Crystals of three elements and their calculated density and band gap

The density and band gap of 15 crystals of three elements were calculated with r2SCAN+D3(BJ), using VASP 6.6.1, and are collected in the table. The mean atomic mass follows from the formula alone and was not calculated.

| crystal | mean atomic mass (u) | density (g/cm³) | band gap (eV) |
|---|---|---|---|
| Si2GeC (I-42d) | 35 | 3.956 | 0.73 |
| ReMo3S8 (Imm2) | 61 | 5.674 | 0.00 |
| Zr2Sn3Se10 (C2/m) | 89 | 5.607 | 0.58 |
| HfTeSe (P6_3mc) | 128 | 7.609 | 0.32 |
| CaSnO3 (cubic perovskite) | 41 | 5.329 | 2.65 |
| Hf2NbTe6 (P-31m) | 135 | 7.720 | 0.00 |
| W2Se3S (P2_1/m) | 106 | 8.835 | 1.06 |
| Ba3BiN (P6_3/mmc) | 127 | 6.293 | 1.10 |
| W2TeSe3 (C2/m) | 122 | 9.262 | 0.98 |
| NbAsS4 (Cm) | 49 | 3.920 | 0.00 |
| Ti4Se7S (P3m1) | 65 | 4.948 | 0.00 |
| W4Se7S (P3m1) | 110 | 9.045 | 0.90 |
| PtSeS (R3m) | 102 | 8.319 | 0.50 |
| HfSnTe4 (P2/m) | 135 | 6.926 | 0.00 |
| TiNbSe (P4/nmm) | 73 | 6.665 | 0.00 |

In most cases, the mean atomic mass is higher where the density is higher. W4Se7S and HfSnTe4 depart from this tendency. W4Se7S has the higher density (9.045 g/cm³ against 6.926 g/cm³), yet its mean atomic mass (110 u) is lower than that of HfSnTe4 (135 u). HfSnTe4 has heavier atoms than W4Se7S and is nonetheless less dense. The explanation is its larger volume per atom, 32.27 Å³ against 20.20 Å³, since density is the mean atomic mass over the volume per atom. PtSeS and Ba3BiN do not follow the tendency either. The density of PtSeS (8.319 g/cm³) is higher than that of Ba3BiN (6.293 g/cm³), and the mean atomic mass of PtSeS (102 u) is nevertheless lower than that of Ba3BiN (127 u). Density equals the mean atomic mass divided by the volume per atom. For Ba3BiN the heavier atoms are more than offset by the larger volume per atom, 33.51 Å³ against 20.37 Å³ for PtSeS, so Ba3BiN is the less dense of the two. The density ranges from 3.920 g/cm³ for NbAsS4 to 9.262 g/cm³ for W2TeSe3.